Net spin moments per atom for a set of crystals of two elements

This entry covers 10 crystals of two elements. Their net spin moments per atom were calculated with HSEsol, using VASP 6.6.1. PBEsol was used for the preceding structure relaxation. The column of mean atomic mass comes from the formula, not from the calculations.

| crystal | structure | mean atomic mass (u) | net moment per atom (μB) |
|---|---|---|---|
| MnS | NiAs type | 43.50 | 0.000 |
| VO2 | fluorite | 27.65 | 0.333 |
| MnAs | Pnma | 64.93 | 1.500 |
| VO2 | I4_1/amd | 27.65 | 0.333 |
| GdZn | CsCl type | 111.31 | 3.869 |
| MnZn | CsCl type | 60.16 | 1.947 |
| CoF2 | rutile | 32.31 | 0.000 |
| Cr2Te3 | P-31c | 97.36 | 1.217 |
| NiF2 | rutile | 32.23 | 0.000 |
| EuS | rock salt | 92.01 | 3.497 |

Where the net spin moment per atom is larger, the mean atomic mass is mostly higher too. VO2 (fluorite) has a larger net spin moment per atom than MnS, at 0.333 μB against 0.000 μB. Yet its mean atomic mass is lower, at 27.65 u against 43.50 u.